# Computed change in volume per atom and distance to the site's neighbours for a set of point defects in crystals that contain silicon

The table contains 11 point defects in crystals that contain silicon. For each crystal it shows the change in volume per atom and distance to the site's neighbours, calculated with MACE-MPA-0 in MACE.

```
crystal  crystal structure                                                                defect  change in volume (%)  mean distance to neighbours (Å)
FeSi                 P2_13                                                                 25% P                 -3.12                           2.5134
SiGeSn                P3m1                                            Al-doped, cell of 36 atoms                  0.14                           2.5191
SiO2                P6_322                                            Se-doped, cell of 36 atoms                  0.60                           1.9014
Si2GeC              P6_3mc                                                              6.25% Ga                  0.82                           2.0990
Si                 diamond                                            Br-doped, cell of 54 atoms                  0.85                           2.7151
TiNbSi4               F222                                                              16.7% Zr                  1.26                           2.9040
NiSi                 P2_13                                            As-doped, cell of 32 atoms                  1.31                           2.4806
HfSiO4            I4_1/amd                                                              16.7% Na                  2.48                           2.3673
SiGeO4                Cmmm  In-doped, −2.25% biaxial strain in the (001) plane, cell of 24 atoms                  2.68                           2.0349
CoSi                 P2_13                                                              6.25% Sb                  4.43                           2.6963
Si2GeSn               P3m1                                                                25% In                  5.33                           2.8386
```

Knowing the distance to the site's neighbours of a crystal in this table does not tell us much about its change in volume per atom.